Computed Fermi velocity and density of states near the Fermi level of crystals of two elements

We calculated the Fermi velocity and density of states near the Fermi level of 13 crystals of two elements with LDA, using FLEUR, and collected the results in the table below. The geometries come from an earlier relaxation with PBEsol. The mean atomic mass column is derived from the formula alone and is not part of the computed results.

| crystal | structure | mean Fermi velocity (×10⁵ m/s) | mean atomic mass (u) | DOS within 0.2 eV of the Fermi level (states/eV per atom) |
|---|---|---|---|---|
| YIn3 | Cu3Au type | 7.4 | 108.34 | 0.4 |
| HgTe | NiAs type | 7.0 | 164.09 | 0.4 |
| TiAl3 | I4/mmm | 4.6 | 32.20 | 0.4 |
| MoS | NiAs type | 4.4 | 64.00 | 0.9 |
| Al2Co | CdI2 type | 4.0 | 37.63 | 0.7 |
| CoSe | rock salt | 4.0 | 68.95 | 1.2 |
| VZn3 | Cu3Au type | 3.7 | 61.77 | 0.5 |
| TaCo | CsCl type | 3.6 | 119.94 | 1.5 |
| Fe3Au | Cu3Au type | 3.3 | 91.13 | 1.1 |
| Cr2Tl | I4/mmm | 2.9 | 102.79 | 0.9 |
| Ti3Mn | Cu3Au type | 2.8 | 49.63 | 1.8 |
| VPt3 | Cu3Au type | 2.6 | 159.05 | 1.1 |
| Ni3Cu | Cmmm | 2.1 | 59.91 | 1.4 |

Crystals with a higher Fermi velocity tend to have a lower density of states near the Fermi level, though not in every case. The trend does not hold for CoSe and Cr2Tl. The Fermi velocity is 4.0 ×10⁵ m/s for CoSe and 2.9 ×10⁵ m/s for Cr2Tl, while the density of states near the Fermi level is 1.2 states/eV per atom for CoSe, which is higher than the 0.9 states/eV per atom of Cr2Tl.